Computed change in volume per atom and distance to the site's neighbours, point defects in crystals that contain magnesium

Below are calculated values of change in volume per atom and distance to the site's neighbours for 11 point defects in crystals that contain magnesium. All calculations used PBE in VASP.

```
crystal     crystal structure                                                               defect  change in volume (%)  mean distance to neighbours (Å)
MgO                     Pm-3n                                           Au-doped, cell of 24 atoms                   2.4                             2.28
MgCuPI                   Pmm2                                                             12.5% Te                   2.2                             2.71
Mg6ZnO7                  R-3m                                                              14.3% N                   1.8                             2.22
Y2MgGe2                P4/mbm                                           La-doped, cell of 30 atoms                   1.4                             3.43
MgCdS2                    R3m                                           As-doped, cell of 28 atoms                   1.1                             2.61
MgCd2Se2S                Imm2  As-doped, −1.2% biaxial strain in the (001) plane, cell of 30 atoms                   1.0                             2.61
MgCO3                    R-3c                                                                25% B                   0.9                             1.37
Ba2MgWO6                Fm-3m                                           Ta-doped, cell of 40 atoms                   0.8                             2.01
MgAlInO4                  R3m                                           Fe-doped, cell of 28 atoms                   0.6                             2.00
MgZnCd2Se4                I-4                                           Al-doped, cell of 32 atoms                   0.4                             2.47
BaMg2Bi2                P-3m1                   16.7% In, +1.5% biaxial strain in the (0001) plane                   0.0                             3.10
```

Sorting by distance to the site's neighbours gives no clear ordering of the change in volume per atom. The extremes of distance to the site's neighbours are 3.43 Å for La-doped Y2MgGe2 and 1.37 Å for MgCO3 with 25% B. Averaged over the 5 crystals that contain oxygen, the distance to the site's neighbours is 1.98 Å. Over the remaining crystals it is 2.82 Å.